This table gives electron affinity, band gap, mean nearest-neighbour distance and ionisation energy for 13 films that contain chlorine. The values are not measured. They were calculated with LDA, using VASP 6.6.1.

| crystal | crystal structure | film | electron affinity (eV) | band gap (eV) | mean nearest-neighbour distance (Å) | ionisation energy (eV) |
|---|---|---|---|---|---|---|
| CaMoS2Cl(100) | I-4m2 | 7.6 Å | 5.05 | 0.2 | 2.4056 | 5.261 |
| CsAg2Cl3(110) | – | 8 Å, Ag at the surface | 6.72 | 0.5 | 2.9716 | 7.176 |
| InAuCl2(001) | – | 9 Å, Au at the surface | 4.08 | 2.5 | 2.4172 | 6.555 |
| Li3ICl2(100) | I4/mmm | 3.9 Å | 2.18 | 3.3 | 2.4045 | 5.482 |
| CsCl(110) | – | 8 Å, Cs at the surface | 1.22 | 4.4 | 3.4142 | 5.637 |
| CsTl2Cl3(110) | – | 8 Å, Tl at the surface | 4.15 | 2.2 | 3.2601 | 6.317 |
| YClO(101) | P4/nmm | 13.2 Å | 2.27 | 4.2 | 2.3862 | 6.440 |
| K2BrCl(11-20) | R-3m | 4.4 Å | 1.77 | 4.3 | 2.9447 | 6.055 |
| Li5Br2Cl3(11-20) | R-3m | 7.2 Å | 2.03 | 4.6 | 2.3671 | 6.629 |
| LaCl3(0001) | P6_3/m | 10.8 Å | 3.12 | 3.9 | 2.7932 | 6.980 |
| CsICl2(11-20) | R-3m | 15.0 Å | 3.83 | 2.0 | 2.7627 | 5.835 |
| InCl(001) | – | 9 Å, In at the surface | 3.69 | 1.5 | 2.7751 | 5.231 |
| Si3Cl(0001) | – | 10 Å, H-capped, Cl at the surface | 5.05 | 0.6 | 2.1987 | 5.628 |

When the crystals are compared by band gap, those with a larger band gap mostly have a smaller electron affinity. Compare InAuCl2(001) and InCl(001). InAuCl2(001) has the larger band gap, 2.5 eV against 1.5 eV. Its electron affinity, however, is larger: 4.08 eV against 3.69 eV. Li5Br2Cl3(11-20) has the largest band gap, 4.6 eV. CaMoS2Cl(100) has the smallest, 0.2 eV.